Computed minimum direct gap and work function: single layers that contain selenium

This table holds calculated minimum direct gap and work function of 6 single layers that contain selenium. Method: PBE, program: VASP 6.6.1.

```
crystal      minimum direct gap (eV)  work function (eV)
GeSe2                          0.816               5.645
ZrHf3Te4Se4                    0.180               4.792
AlSbTeSe2                      0.689               5.323
InBiTeSe2                      0.983               5.793
Ta2NiSe5                       0.205               4.956
GaBiTeSe2                      0.532               5.485
```

Work function ranges from 4.792 eV for ZrHf3Te4Se4 to 5.793 eV for InBiTeSe2. A larger work function is mostly found in crystals whose minimum direct gap is larger. An exception: AlSbTeSe2 has a larger minimum direct gap than GaBiTeSe2 (0.689 eV against 0.532 eV), while its work function is smaller (5.323 eV against 5.485 eV).